Table of formation energy, mean nearest-neighbour distance and maximum zone-centre phonon frequency without LO shift for crystals that contain selenium

Here is what I got for 13 crystals that contain selenium. The table lists their formation energy, mean nearest-neighbour distance and maximum zone-centre phonon frequency without LO shift, all calculated with PET-MAD-S 1.6 in UPET 0.3.1.

| crystal | structure | formation energy (eV/atom) | mean nearest-neighbour distance (Å) | max. phonon at Γ, no LO shift (cm⁻¹) |
|---|---|---|---|---|
| Ga2TeSe | P4/mmm | 0.09 | 3.0277 | 121.8 |
| OsTeSe | Pmn2_1 | −0.18 | 2.5572 | 254.8 |
| Cd4Te2SeS | Pm | −0.65 | 2.6516 | 251.4 |
| ZnSn2Pb3Se6 | P4mm | −0.52 | 2.8055 | 208.0 |
| HgSe | zinc blende | −0.26 | 2.6854 | 110.5 |
| Cd5HgTe4Se2 | P3m1 | −0.56 | 2.7501 | 185.5 |
| Hf4TeSe2S5 | Cm | −1.65 | 2.5951 | 315.6 |
| Mg2Cd4Te5Se | Pmm2 | −0.78 | 2.7766 | 288.1 |
| Zn5TeSe2S2 | R3m | −0.83 | 2.4020 | 326.2 |
| Be4CdSe2S3 | R3m | −0.98 | 2.1639 | 644.5 |
| CsNa3Se6 | Cm | −0.83 | 2.6763 | 257.2 |
| Zn2SeS | P6_3mc | −0.93 | 2.3680 | 322.4 |
| Sn4Se3S5 | Cm | −0.48 | 2.6157 | 312.9 |

The formation energy ranges from −1.65 eV/atom for Hf4TeSe2S5 up to 0.09 eV/atom for Ga2TeSe. I see a tendency for a higher maximum zone-centre phonon frequency without LO shift to come with a lower formation energy, with a few entries that don't follow it. One case that doesn't fit is OsTeSe compared with Cd5HgTe4Se2. The maximum zone-centre phonon frequency without LO shift of OsTeSe is 254.8 cm⁻¹ and that of Cd5HgTe4Se2 is 185.5 cm⁻¹, but the formation energy of OsTeSe (−0.18 eV/atom) is higher than the −0.56 eV/atom of Cd5HgTe4Se2. The 6 crystals that contain sulfur have a mean formation energy of −0.92 eV/atom, the others one of −0.43 eV/atom.